We calculated the mean nearest-neighbour distance, minimum direct gap and electron affinity of 12 films with (001) faces with PBEsol in VASP. The results are collected in the table.

| crystal | crystal structure | film | mean nearest-neighbour distance (Å) | minimum direct gap (eV) | electron affinity (eV) |
|---|---|---|---|---|---|
| NaCl(001) | rock salt | 14.0 Å | 2.78 | 5.02 | 1.68 |
| RbCl(001) | rock salt | 19.6 Å | 3.26 | 4.79 | 1.26 |
| CsBr(001) | rock salt | 14.4 Å | 3.56 | 4.26 | 1.41 |
| MgO(001) | rock salt | 8.4 Å | 2.10 | 3.63 | 1.64 |
| HfTiO4(001) | C2/m | 19.4 Å | 1.90 | 3.24 | 3.61 |
| MgGeO3(001) | C2/c | 5.1 Å | 1.79 | 2.92 | 3.60 |
| HfSO(001) | P2_13 | 5.6 Å | 2.09 | 2.69 | 3.14 |
| Na3PS4(001) | – | 14 Å, S at the surface | 2.34 | 2.39 | 3.34 |
| Sr2TiO4(001) | I4/mmm | 12.5 Å | 2.12 | 2.09 | 2.11 |
| Cs2Te(001) | Pnma | 11.4 Å | 3.66 | 1.75 | 1.29 |
| TaVO5(001) | P2_1/m | 12.4 Å | 1.81 | 0.73 | 5.40 |
| MgNb2O5(001) | Cmcm | 9.8 Å | 1.92 | 0.54 | 4.22 |

In general, the mean nearest-neighbour distance is smaller where the electron affinity is larger. Na3PS4(001) and MgO(001) run against this tendency. The electron affinity is 3.34 eV for Na3PS4(001) and 1.64 eV for MgO(001), but the mean nearest-neighbour distance of Na3PS4(001), 2.34 Å, is larger than that of MgO(001), 2.10 Å. Cs2Te(001) shows the largest mean nearest-neighbour distance in the table, 3.66 Å, while MgGeO3(001) shows the smallest, 1.79 Å.